This table holds calculated formation energy and volume per atom for 9 crystals of space group Pnma. The method was PBE, run in GPAW 26.7.0.

| crystal | formation energy (eV/atom) | volume per atom (Å³) |
|---|---|---|
| VGe2 | -0.1247 | 15.6 |
| TaGe2 | -0.1596 | 17.2 |
| GaAu | -0.2585 | 18.5 |
| NbGe2 | -0.2629 | 17.3 |
| FeB | -0.3558 | 8.0 |
| CoB | -0.3886 | 7.8 |
| HfMoC | -0.4163 | 14.3 |
| VCoSi | -0.5908 | 12.1 |
| ZrGe | -0.8222 | 18.9 |

- In formation energy, VGe2 leads the table with -0.1247 eV/atom. ZrGe comes last with -0.8222 eV/atom.
- The table shows no clear relation between the volume per atom and the formation energy.
- Going down a group changes one element in VGe2 -0.1247 eV/atom, NbGe2 -0.2629 eV/atom, TaGe2 -0.1596 eV/atom. The formation energy changes direction along the way.